### Crystals of the Cu3Au type that contain silver: bulk modulus, density and volume per atom

The bulk modulus, density and volume per atom shown below were not measured but calculated, with EAM in LAMMPS, for 13 crystals of the Cu3Au type that contain silver.

```
crystal  bulk modulus (GPa)  density (g/cm³)  volume per atom (Å³)
MgAg3                    84              7.9                18.171
AlAg3                    96              8.6                16.863
Al3Ag                    96              4.7                16.695
Ti3Ag                   101              5.8                17.989
TiAg3                   109              8.9                17.295
Ag3Pd                   112             10.9                16.342
Ag3Au                   113             12.9                16.814
NiAg3                   118             10.0                15.856
CoAg3                   126             10.2                15.629
FeAg3                   132              9.8                15.998
Ag3Pt                   141             13.5                15.931
AgAu3                   156             17.3                16.802
AgPd3                   172             11.7                15.169
```

In most cases, the crystal with the higher bulk modulus of a pair is also the one whose volume per atom is smaller, so one property tends to fall as the other rises. The comparison of AgAu3 with NiAg3 goes against the trend. Although AgAu3 has the higher bulk modulus of the two, 156 GPa rather than 118 GPa, its volume per atom is larger: 16.802 Å³ against 15.856 Å³. Of all the crystals listed, MgAg3 has the largest volume per atom (18.171 Å³) and AgPd3 the smallest (15.169 Å³).